Band gaps of crystals of space group Pa-3 that contain sulfur

For 7 crystals of space group Pa-3 that contain sulfur, I ran r2SCAN calculations in VASP and collected the band gaps in the table below. All geometries come from an earlier relaxation with PBE. The mean atomic mass column needs no calculation, since it is fixed by the formula.

```
crystal  mean atomic mass (u)  band gap (eV)
SnS2                    60.94           0.00
ZnS2                    43.17           1.82
GeS2                    45.58           0.00
HfS2                    80.87           0.81
PdS2                    56.85           0.00
RuS2                    55.06           0.76
CdS2                    58.84           1.56
```

For this set, knowing the band gap tells you little about the mean atomic mass.